Below are 13 crystals of space group Fd-3m that contain sulfur. Their lattice parameter a and formation energy come from PET-OMat-S calculations run in UPET 0.3.1.

```
crystal,a (Å),formation energy (eV/atom)
Co3S4,9.286,-0.45
Ni3S4,9.428,-0.39
MnS2,9.590,-0.58
TiS2,9.827,-1.27
Pt3S4,10.072,-0.29
Mn3S4,10.141,-0.57
Zn3S4,10.204,-0.32
SnS2,10.516,-0.38
PbS2,10.905,0.03
Sn2SeS,11.905,-0.43
KOs2S6,12.113,-0.11
RbOs2S6,12.157,-0.13
CsOs2S6,12.213,-0.15
```

As a tendency, the crystals with the higher formation energies are also those with the larger lattice parameters a, with some exceptions. One case against the tendency: Pt3S4 has a formation energy of -0.29 eV/atom and Sn2SeS one of -0.43 eV/atom, but the lattice parameter a of Pt3S4 (10.072 Å) is smaller than that of Sn2SeS (11.905 Å).

The largest lattice parameter a in the set belongs to CsOs2S6 at 12.213 Å, the smallest to Co3S4 at 9.286 Å. For KOs2S6 12.113 Å, RbOs2S6 12.157 Å, CsOs2S6 12.213 Å, where one element moves down its group, the lattice parameter a goes up at each step. Taking only the 3 crystals that contain osmium, the mean lattice parameter a comes to 12.161 Å, against 10.187 Å for the remaining ones.